# Maximum atomic spin moment and gap between filled and empty levels for a set of point defects in crystals that contain oxygen

Calculations with DD-PBE0, carried out in the unnamed plane-wave code, provide the maximum atomic spin moment and gap between filled and empty levels of the 7 point defects in crystals that contain oxygen listed in the table below. The crystal structures used in these calculations had previously been relaxed with r2SCAN.

```
crystal,crystal structure,defect,max. spin moment of an atom (μB),gap between filled and empty levels (eV)
YGaO3,Pnma,"Cd-doped, cell of 40 atoms",0.224,1.28
MgVO3,Cmcm,"Bi-doped, cell of 40 atoms",0.807,3.74
Ca2Sn3O8,C2/m,"Ga-doped, cell of 26 atoms",0.236,1.24
BiFeO3,R3c,"Au-doped, cell of 40 atoms",3.811,1.43
BaCu2O2,I4_1/amd,"Cd-doped, cell of 30 atoms",0.134,1.01
Sc2O3,C2/m,"Ti-doped, cell of 45 atoms",0.730,2.76
Ba5Ta4O15,P-3m1,"Cs-doped, cell of 24 atoms",0.147,0.00
```

Crystals with a larger gap between filled and empty levels tend to have a larger maximum atomic spin moment as well, although the relation is not strict. The tendency does not hold for Cd-doped YGaO3 and Ga-doped Ca2Sn3O8. The gap between filled and empty levels is 1.28 eV for Cd-doped YGaO3 and 1.24 eV for Ga-doped Ca2Sn3O8, but the maximum atomic spin moment of Cd-doped YGaO3, 0.224 μB, is smaller than the 0.236 μB of Ga-doped Ca2Sn3O8. Among these crystals, the gap between filled and empty levels is largest for Bi-doped MgVO3 (3.74 eV) and smallest for Cs-doped Ba5Ta4O15 (0.00 eV).